Computed band gap and mean nearest-neighbour distance of crystals that contain magnesium

Below are calculated band gap and mean nearest-neighbour distance for 14 crystals that contain magnesium. The calculations used PBE+D4 and ran in CP2K.

```
crystal     structure  band gap (eV)  mean nearest-neighbour distance (Å)
Na5Mg           P-62m          0.000                                3.559
MgTe        NiAs type          0.808                                2.972
LiMgBi         P4/nmm          0.000                                2.924
MgAl3            Cmmm          0.000                                2.894
MgAuBi         P4/nmm          0.000                                2.871
Mg4AgAu3        Im-3m          0.000                                2.844
MgSe        rock salt          1.683                                2.743
MgSe      zinc blende          2.386                                2.587
RbKMg2F6        Fm-3m          6.827                                2.223
Mg3Zn2O5         C2/m          2.279                                2.129
MgB2           P6/mmm          0.000                                2.005
MgSiN2           R-3m          4.208                                1.988
MgZnO2           Cmmm          1.887                                1.967
MgSiN2          I-42d          3.650                                1.843
```

By mean nearest-neighbour distance, MgB2 and MgSiN2 (R-3m) are almost twins, at 2.005 Å and 1.988 Å. By band gap they are not. It is 0.000 eV for MgB2 and 4.208 eV for MgSiN2 (R-3m). Crystals with a larger mean nearest-neighbour distance mostly have a smaller band gap. The rule is not strict, though. Not every crystal fits. MgSe (rock salt) has a larger mean nearest-neighbour distance than MgB2, 2.743 Å against 2.005 Å. Yet its band gap is larger, 1.683 eV against 0.000 eV.